We calculated the band gap, formation energy and mean nearest-neighbour distance of 8 crystals of space group R3m that contain oxygen with PBEsol, using Quantum ESPRESSO. The results are collected in the table.

| crystal | band gap (eV) | formation energy (eV/atom) | mean nearest-neighbour distance (Å) |
|---|---|---|---|
| LiZn5O3F5 | 1.853 | −1.978 | 1.976 |
| HfSnNO | 0.000 | −1.623 | 2.259 |
| LiCd5O3F5 | 0.793 | −1.712 | 2.146 |
| LiHg5O3F5 | 0.000 | −1.060 | 2.161 |
| CaZrO2F2 | 4.152 | −3.616 | 2.157 |
| Sr3CaAl6O13 | 3.485 | −3.054 | 1.887 |
| MgGa2O4 | 2.594 | −2.196 | 1.934 |
| SrZrHfPbO6 | 3.589 | −2.994 | 2.132 |

The formation energy ranges from −3.616 eV/atom for CaZrO2F2 to −1.060 eV/atom for LiHg5O3F5. On the whole, a larger band gap goes together with a lower formation energy in this table. Compare SrZrHfPbO6 with Sr3CaAl6O13. The band gap of SrZrHfPbO6 is larger (3.589 eV against 3.485 eV), while its formation energy is higher (−2.994 eV/atom against −3.054 eV/atom), contrary to the tendency. The series LiZn5O3F5 −1.978 eV/atom, LiCd5O3F5 −1.712 eV/atom, LiHg5O3F5 −1.060 eV/atom replaces one element by the next heavier member of its group each time. The formation energy grows with every replacement. Averaged over the 3 crystals that contain lithium, the formation energy is −1.583 eV/atom. The remaining crystals give a mean of −2.697 eV/atom.